Data on densities of states near the Fermi level for crystals of space group Immm

This table contains calculated densities of states near the Fermi level for 8 crystals of space group Immm. Method: LDA. Program: GPAW. The calculations used structures previously relaxed with PBEsol. Unlike the other quantities, the mean atomic mass requires no calculation beyond the formula.

```
crystal   mean atomic mass (u)  DOS within 0.2 eV of the Fermi level (states/eV per atom)
Ti2MoN3                  38.95                                                       0.45
InBi                    161.90                                                       0.45
Ti2WN3                   53.60                                                       0.44
GaBSbAs                  69.30                                                       0.42
CoNi2Sn6                 98.73                                                       0.41
CoNi2Ge6                 68.01                                                       0.36
Hf4NbN5                  87.69                                                       0.35
CoNi2Si6                 38.31                                                       0.15
```

In this set, the density of states near the Fermi level shows no clear dependence on the mean atomic mass. Splitting the table into the 3 crystals that contain nickel and the rest gives a mean density of states near the Fermi level of 0.31 states/eV per atom for the first group and 0.42 states/eV per atom for the second. For Ti2MoN3 and CoNi2Si6, the mean atomic mass is 38.95 u and 38.31 u respectively, nearly the same, whereas the density of states near the Fermi level is 0.45 states/eV per atom and 0.15 states/eV per atom. The values CoNi2Si6 0.15 states/eV per atom, CoNi2Ge6 0.36 states/eV per atom, CoNi2Sn6 0.41 states/eV per atom show a rise in density of states near the Fermi level with each step down the group.